## Calculated Debye temperature, density and Poisson's ratio for crystals that contain tin

Using UPET 0.3.1 with PET-MAD-S 1.6, the Debye temperature, density and Poisson's ratio were calculated for 8 crystals that contain tin, and the results are collected in the table below.

| crystal | structure | elastic Debye temperature (K) | density (g/cm³) | Poisson's ratio |
|---|---|---|---|---|
| CuAgAuSn | P3m1 | 72.30 | 11.178 | 0.48 |
| AuPdSnBi | P3m1 | 131.26 | 11.394 | 0.41 |
| Ag6SnBi | Pmm2 | 155.76 | 10.262 | 0.41 |
| CdHg2SnSe4 | Pmmm | 191.98 | 8.085 | 0.34 |
| HfGe2SnO8 | I-4 | 501.40 | 7.640 | 0.33 |
| Si6Ge4SnPbC4 | Pm | 423.78 | 5.157 | 0.27 |
| GeSnTeSe | Cm | 189.29 | 5.808 | 0.24 |
| Ge4Sn3Te7 | C2/m | 222.18 | 6.260 | 0.22 |

Of the crystals in the table, AuPdSnBi has the highest density, at 11.394 g/cm³, and Si6Ge4SnPbC4 has the lowest density, at 5.157 g/cm³. Crystals with a higher density mostly have a higher Poisson's ratio as well, although this is a tendency and not a strict rule. Ge4Sn3Te7 departs from this tendency: its density is higher than that of Si6Ge4SnPbC4 (6.260 g/cm³ against 5.157 g/cm³), yet its Poisson's ratio is lower (0.22 against 0.27).